## Mean nearest-neighbour distance and density across a set of crystals of space group C222

For 9 crystals of space group C222 I calculated the mean nearest-neighbour distance and density with PET-OMAD-S, using UPET. The results are in the table.

| crystal | mean nearest-neighbour distance (Å) | density (g/cm³) |
|---|---|---|
| NbW2Si6 | 2.55 | 8.510 |
| In6SbAsP4 | 2.58 | 5.127 |
| Ga6SbAsP4 | 2.40 | 4.697 |
| TiV2Si6 | 2.48 | 4.557 |
| Zr3HfS8 | 2.51 | 4.328 |
| AlGa5P6 | 2.36 | 3.852 |
| AlGa2P3 | 2.36 | 3.548 |
| Al6SbAsP4 | 2.41 | 3.018 |
| Al2BP3 | 2.14 | 2.543 |

In terms of density, NbW2Si6 was at the top with 8.510 g/cm³ and Al2BP3 at the bottom with 2.543 g/cm³. There was a general tendency for a higher density to go with a larger mean nearest-neighbour distance. This did not hold for Ga6SbAsP4 compared with Zr3HfS8. With a higher density of 4.697 g/cm³ against 4.328 g/cm³, Ga6SbAsP4 still had a smaller mean nearest-neighbour distance, 2.40 Å against 2.51 Å. The 4 crystals that contain aluminium had a mean density of 3.240 g/cm³, against 5.444 g/cm³ for the rest.